Films that contain phosphorus: ionisation energy, band gap and electron affinity

Listed are 13 films that contain phosphorus with their ionisation energy, band gap and electron affinity, as calculated with PBEsol in GPAW. Before these calculations, the structures were relaxed with PBE.

```
crystal          crystal structure                     film  ionisation energy (eV)  band gap (eV)  electron affinity (eV)
AlGaInP3(11-20)               P3m1                    6.0 Å                    5.47          0.630                     4.8
GaInSbP(11-20)                 R3m                    6.4 Å                    4.85          0.235                     4.6
Ga2AsP(11-20)                 P3m1                    5.9 Å                    5.43          0.934                     4.5
In5Sb3P2(110)                    –   12 Å, P at the surface                    4.72          0.313                     4.4
AlGa2P3(11-20)                P3m1                    7.8 Å                    5.54          1.268                     4.3
Ga6AsP5(100)                    C2                   17.6 Å                    5.24          0.981                     4.3
AlGa4P5(100)                  Imm2                    7.8 Å                    5.49          1.286                     4.2
Ga2SbP(11-20)                 P3m1                    8.3 Å                    4.90          1.096                     3.8
Al2AsP(11-20)                 P3m1                    4.0 Å                    5.85          2.052                     3.8
AlInP2(11-20)                  R3m                    4.0 Å                    5.78          2.022                     3.8
AlGa3AsP3(010)                  Cm                    3.9 Å                    5.57          1.938                     3.6
Ga2PN(11-20)                   R3m                    3.6 Å                    5.74          2.271                     3.5
SrMgCdP2(0001)                   –  15 Å, Mg at the surface                    3.86          1.017                     2.8
```

The band gap broadly follows the ionisation energy: crystals whose ionisation energy is higher mostly have a larger band gap. The tendency does not hold for AlGaInP3(11-20) and Ga2SbP(11-20): the ionisation energy of AlGaInP3(11-20) is higher (5.47 eV against 4.90 eV), while its band gap is smaller (0.630 eV against 1.096 eV). The ionisation energy of GaInSbP(11-20) (4.85 eV) is close to that of Ga2SbP(11-20) (4.90 eV), while the band gap is 0.235 eV and 1.096 eV respectively.